**Worked example: density of states near the Fermi level and net spin moment per atom of crystals of four elements**

We start from a table of 11 crystals of four elements. The columns give the density of states near the Fermi level and net spin moment per atom, which were obtained from r2SCAN calculations run in VASP 6.6.1. Keep in mind that the geometries come from an earlier relaxation with PBE.

| crystal | DOS within 0.2 eV of the Fermi level (states/eV per atom) | net moment per atom (μB) |
|---|---|---|
| RuSnPb2O6 (I4/m) | 0.26 | 0.20 |
| MnCoNi3Pd3 (P-4m2) | 0.86 | 1.17 |
| ScMnBi2O6 (R3) | 0.39 | 0.40 |
| GaFe3Mo3Ge (Pm) | 0.49 | 0.88 |
| K2OsI5Br (I4mm) | 0.26 | 0.22 |
| La2AlRuO6 (C2/m) | 0.18 | 0.10 |
| La2CoSnO6 (Fm-3m) | 0.60 | 0.30 |
| NbVWO6 (Cm) | 0.37 | 0.27 |
| MgMn2Al4Ni (Pmmm) | 0.41 | 0.72 |
| Mn6AlGaC2 (P4/mmm) | 0.65 | 1.63 |
| Sr2HfRuO6 (C2/m) | 0.28 | 0.20 |

There is a clear tendency here: where the density of states near the Fermi level is higher, the net spin moment per atom is usually larger too. A departure from this is found for La2CoSnO6 and MgMn2Al4Ni. Although the density of states near the Fermi level of La2CoSnO6 is higher (0.60 states/eV per atom versus 0.41 states/eV per atom), its net spin moment per atom is smaller (0.30 μB versus 0.72 μB).